The following table contains calculated Fermi velocity, net spin moment per atom, formation energy and degree of spin polarisation near the Fermi level for 6 crystals that contain chromium. All calculations used PBEsol and were run in VASP 6.6.1.

```
crystal            mean Fermi velocity (×10⁵ m/s)  net moment per atom (μB)  formation energy (eV/atom)  degree of spin polarisation (%)
CrGeTeSe (R3m)                                6.7                     1.001                       -0.07                            98.92
HfCrN2 (P-3m1)                                3.5                     0.590                       -1.02                            27.18
CrFeTeSe (P3m1)                               3.1                     1.000                       -0.06                            71.41
HfCrC (P3m1)                                  2.0                     0.214                       -0.30                            20.78
CrNi3 (Fm-3m)                                 2.0                     0.426                        0.12                            32.75
CrFe2Si (Heusler)                             1.1                     0.497                       -0.34                            97.66
```

The formation energy ranges from -1.02 eV/atom for HfCrN2 to 0.12 eV/atom for CrNi3. We find no consistent trend linking the degree of spin polarisation near the Fermi level to the formation energy among the entries listed.